Calculated shear modulus, Poisson's ratio and elastic constant C44 for crystals of space group I4mm

The table below lists the shear modulus, Poisson's ratio and elastic constant C44 of 11 crystals of space group I4mm, all calculated with PET-OMat-S in UPET 0.3.1.

| crystal | shear modulus (GPa) | Poisson's ratio | C44 (GPa) |
|---|---|---|---|
| HfTi3CrN5 | 138 | 0.27 | 102.63 |
| VW2Si3Ge3 | 134 | 0.20 | 147.98 |
| NbW2Si3Ge3 | 131 | 0.20 | 141.95 |
| Nb2VSi5Ge | 99 | 0.23 | 149.00 |
| Fe2Ni2Pt | 86 | 0.30 | 112.32 |
| AlWMo | 80 | 0.32 | 83.26 |
| MnFeNi | 66 | 0.23 | 101.36 |
| AlNiAg | 42 | 0.34 | 68.38 |
| NdIrGe3 | 38 | 0.33 | 35.15 |
| LaInRh2Bi | 17 | 0.40 | 20.04 |
| MgRhGe3 | 14 | 0.42 | 14.23 |

A mean Poisson's ratio of 0.21 is found for the 3 crystals that contain silicon, against 0.33 for all other entries. Taken as a whole, the entries with a higher Poisson's ratio show a lower elastic constant C44 in most cases. The trend does not hold for Nb2VSi5Ge and NbW2Si3Ge3. Although the Poisson's ratio of Nb2VSi5Ge is higher (0.23 compared with 0.20), its elastic constant C44 of 149.00 GPa is higher than the 141.95 GPa of NbW2Si3Ge3.